## Crystals that contain gallium: formation energy, density and mean nearest-neighbour distance

This table covers formation energy, density and mean nearest-neighbour distance for 11 crystals that contain gallium. The numbers come from calculations. They were run in the unnamed code with r2SCAN+SOC.

```
crystal	structure	formation energy (eV/atom)	density (g/cm³)	mean nearest-neighbour distance (Å)
ThGa12	Fm-3m	0.0279	6.2	2.4580
GaAlP2	P3m1	-0.6271	3.2	2.3644
LaGaGe	I4_1md	-0.8530	6.7	2.7064
AlGa3PN3	P3m1	-0.6241	4.9	1.9787
GaCu7	Fm-3m	-0.0533	9.1	2.5553
HfZn3Ga3	R-3m	-0.1917	7.8	2.7503
GaAlN2	P3m1	-1.1360	4.8	1.9057
AlGaBi2	P3m1	0.0383	6.6	2.7549
MgGa3Pt	I4mm	-0.4228	8.1	2.5866
BaGa3Pt	I4mm	-0.6954	8.3	2.7264
GaAlN2	P4/mmm	-0.7851	5.9	2.0665
```

The density tends to follow the mean nearest-neighbour distance. Crystals whose mean nearest-neighbour distance is larger mostly have a density that is higher. Not every pair fits. AlGaBi2 has the larger mean nearest-neighbour distance, 2.7549 Å compared with 2.5553 Å for GaCu7. Its density, 6.6 g/cm³, is lower than the 9.1 g/cm³ of GaCu7. Among these crystals, AlGaBi2 has the largest mean nearest-neighbour distance. GaAlN2 (P3m1) has the smallest one.